## Substitution energy and change in volume per atom for a set of point defects in crystals that contain bismuth

For 9 point defects in crystals that contain bismuth, the substitution energy and change in volume per atom given here were calculated with PBE, using CP2K 2026.2.

```
crystal	crystal structure	defect	substitution energy (eV)	change in volume (%)
YPtBi	half-Heusler	Si-doped, cell of 24 atoms	0.41	-1.792
YBiO4	I4_1/amd	Pb-doped, cell of 24 atoms	7.22	0.952
Cs2AgBiCl6	Fm-3m	Si-doped, cell of 40 atoms	1.34	-2.393
VBi2AsO8	I-4	Pb-doped, cell of 24 atoms	1.18	0.342
RuBiO3	R3c	Cd-doped, cell of 30 atoms	-0.39	-0.557
GaInBi2O6	R3	Cd-doped, cell of 30 atoms	0.39	-2.058
La4BiSb3	Pm-3m	S-doped, cell of 32 atoms	-1.93	-2.155
Sr4Sn2BiSbP4	I4mm	Ca-doped, cell of 24 atoms	0.13	-1.217
NbZn2BiN4	Pm	Sn-doped, −0.75% biaxial strain in the (010) plane, cell of 32 atoms	-0.59	-0.796
```

No consistent relation between the change in volume per atom and the substitution energy can be seen in these data. With 7.22 eV, Pb-doped YBiO4 shows the highest substitution energy of the set, while S-doped La4BiSb3, with -1.93 eV, shows the lowest.

The defects are neutral, and their energies refer to atoms exchanged with the pure elements.